**The isotopically pure lattice thermal conductivity at 300 K and shear modulus of crystals with the antifluorite structure**

Calculations with PBEsol in Quantum ESPRESSO 7.5 gave the isotopically pure lattice thermal conductivity at 300 K and shear modulus of 6 crystals with the antifluorite structure. These values are collected in the table.

```
crystal  lattice thermal conductivity at 300 K, single isotopes (W/(m K))  shear modulus (GPa)
K2Se                                                                    3                  8.8
Na2Se                                                                   4                 15.2
Sr2Si                                                                   5                 18.2
Li2Te                                                                   9                 18.8
Li2Se                                                                  12                 27.1
Li2S                                                                   14                 33.6
```

Ranking by shear modulus gives exactly the ranking by isotopically pure lattice thermal conductivity at 300 K. Averaged over the 3 crystals that contain lithium, the shear modulus is 26.5 GPa. Averaged over the others, it is 14.1 GPa.